This file holds volumes per atom for 15 crystals of space group Pmm2 that contain antimony. The values come from PET-OMat-S calculations run in UPET 0.3.1. Note on mean atomic mass: it is derived from the formula alone.

\begin{tabular}{lrr}
\hline
crystal & volume per atom (Å³) & mean atomic mass (u) \\
\hline
K2NbSbO6 & 13.27 & 39 \\
Mg3SbAs & 27.02 & 54 \\
Al3InSbAsP2 & 25.01 & 57 \\
Al4Sb3P & 27.55 & 63 \\
InB3Sb4 & 21.93 & 79 \\
Li3SbTe4 & 33.03 & 82 \\
Ga2In2SbAs2P & 27.35 & 84 \\
LiAgSnSbAs & 26.05 & 86 \\
Ga5InSb5N & 27.16 & 91 \\
Ga5InSb5P & 29.37 & 92 \\
Ga5InSb5As & 29.97 & 96 \\
AlGa3In2Sb6 & 32.15 & 100 \\
Pd12Sn3Sb & 16.47 & 110 \\
Ag3AuPb3Sb & 25.17 & 158 \\
InAu6Sb & 19.41 & 177 \\
\hline
\end{tabular}

In this table, the volume per atom says little about the mean atomic mass. Among these crystals, the volume per atom of Li3SbTe4 is largest, at 33.03 Å³. The volume per atom of K2NbSbO6 is smallest, at 13.27 Å³.